Table of band gap, electron affinity and ionisation energy for films that contain cadmium

This step of the workflow collects the band gap, electron affinity and ionisation energy of 10 films that contain cadmium, each calculated with PBE+D3(BJ) using CP2K 2026.2. The crystal structures used here were relaxed beforehand with PBE.

```
crystal	crystal structure	film	band gap (eV)	electron affinity (eV)	ionisation energy (eV)
Ga4CdAs4Se(11-20)	R3m	8.2 Å	1.1	3.970	5.12
CdHg4TeSe4(010)	Imm2	6.7 Å	0.6	4.523	5.16
ZnCd2S3(11-20)	P3m1	4.1 Å	2.3	3.774	6.09
ZnCdSe2(11-20)	P3m1	8.4 Å	1.7	4.142	5.87
In4CdAs4S(11-20)	R3m	6.5 Å	0.7	4.299	5.04
BaCdSbF(100)	P4/nmm	9.3 Å	0.8	2.346	3.15
Zn2CdSe3(11-20)	P3m1	8.3 Å	1.6	4.139	5.77
ZnCdO2(11-20)	R3m	3.4 Å	1.6	4.039	5.60
MgCdS2(11-20)	P3m1	6.2 Å	2.6	3.738	6.30
ZnCdTeSe(11-20)	P3m1	4.3 Å	2.5	3.134	5.61
```

Looking at the band gap column, MgCdS2(11-20) comes out on top with 2.6 eV and CdHg4TeSe4(010) at the bottom with 0.6 eV. Across most of the table, the crystals with a larger band gap are also the ones with a higher ionisation energy.

One exception is BaCdSbF(100) compared with CdHg4TeSe4(010): its band gap is larger, 0.8 eV against 0.6 eV, but its ionisation energy of 3.15 eV is lower than the 5.16 eV of CdHg4TeSe4(010). Among the crystals, 5 contain zinc. Their mean band gap is 1.9 eV, compared with 1.2 eV for the remaining ones.